**The density, minimum direct gap and mean nearest-neighbour distance of crystals that contain titanium**

Collected here are the density, minimum direct gap and mean nearest-neighbour distance of 6 crystals that contain titanium, as obtained from vdW-DF-cx calculations in VASP. The mean atomic mass in the table is not a result of the calculations but follows from the formula.

\begin{tabular}{lrrrr}
\hline
crystal & mean atomic mass (u) & density (g/cm³) & minimum direct gap (eV) & mean nearest-neighbour distance (Å) \\
\hline
TiC (zinc blende) & 30 & 3.8 & 0.4 & 2.035 \\
TiO2 (I4\_1/amd) & 27 & 3.9 & 2.4 & 1.937 \\
SrTiSeO2 (Pmm2) & 49 & 4.7 & 1.2 & 2.186 \\
TiGeSeO2 (Pmm2) & 46 & 4.9 & 0.6 & 2.100 \\
TiGeO3 (cubic perovskite) & 34 & 4.9 & 2.1 & 2.084 \\
HfTiSi2C4 (P3m1) & 41 & 5.6 & 1.0 & 1.952 \\
\hline
\end{tabular}

Where the mean atomic mass is higher, the mean nearest-neighbour distance is mostly larger too. For HfTiSi2C4 and TiC the tendency does not hold. With 41 u, the mean atomic mass of HfTiSi2C4 is higher than the 30 u of TiC, yet its mean nearest-neighbour distance, 1.952 Å, is smaller than 2.035 Å.